This table gives minimum optical phonon frequency, volume per atom, Drude plasma energy and product of resistivity and mean free path for 11 crystals with the Heusler structure. They were computed in VASP 6.6.1 at the PBE level.

<table>
<tr><th>crystal</th><th>min. optical phonon at Γ (cm⁻¹)</th><th>volume per atom (Å³)</th><th>Drude plasma energy (eV)</th><th>resistivity × mean free path (×10⁻¹⁶ Ω m²)</th></tr>
<tr><td>FeRu2Si</td><td>217.0</td><td>12.86</td><td>4.36</td><td>10.451</td></tr>
<tr><td>FeCo2Ge</td><td>200.7</td><td>11.80</td><td>5.74</td><td>9.916</td></tr>
<tr><td>Ru2SiGe</td><td>176.0</td><td>13.35</td><td>6.05</td><td>14.528</td></tr>
<tr><td>FeCo2Pt</td><td>164.2</td><td>12.65</td><td>5.87</td><td>6.413</td></tr>
<tr><td>LiPd2Ge</td><td>119.9</td><td>14.06</td><td>6.79</td><td>8.099</td></tr>
<tr><td>LiAg2Ge</td><td>88.1</td><td>16.63</td><td>6.25</td><td>12.510</td></tr>
<tr><td>ZnAg2Ge</td><td>79.1</td><td>17.63</td><td>6.87</td><td>10.292</td></tr>
<tr><td>Mg2AgAu</td><td>74.5</td><td>18.14</td><td>8.07</td><td>9.776</td></tr>
<tr><td>CaInAu2</td><td>53.9</td><td>22.02</td><td>6.44</td><td>11.672</td></tr>
<tr><td>CuHg2Sn</td><td>-53.1</td><td>22.35</td><td>8.87</td><td>7.765</td></tr>
<tr><td>RuWMo2</td><td>-65.0</td><td>15.51</td><td>7.10</td><td>5.095</td></tr>
</table>

- Across the table, the volume per atom tends to be smaller in crystals whose minimum optical phonon frequency is higher.
- The tendency does not hold for Mg2AgAu and RuWMo2. Although the minimum optical phonon frequency of Mg2AgAu, 74.5 cm⁻¹, is higher than that of RuWMo2, -65.0 cm⁻¹, its volume per atom of 18.14 Å³ is larger than the 15.51 Å³ of RuWMo2.
- The 3 crystals that contain iron have a mean volume per atom of 12.44 Å³, the others one of 17.46 Å³.
- At 22.35 Å³, the volume per atom of CuHg2Sn is the largest in the table. The smallest is that of FeCo2Ge, at 11.80 Å³.

Negative entries in the phonon table denote imaginary frequencies, which show that the structure is not stable in this form.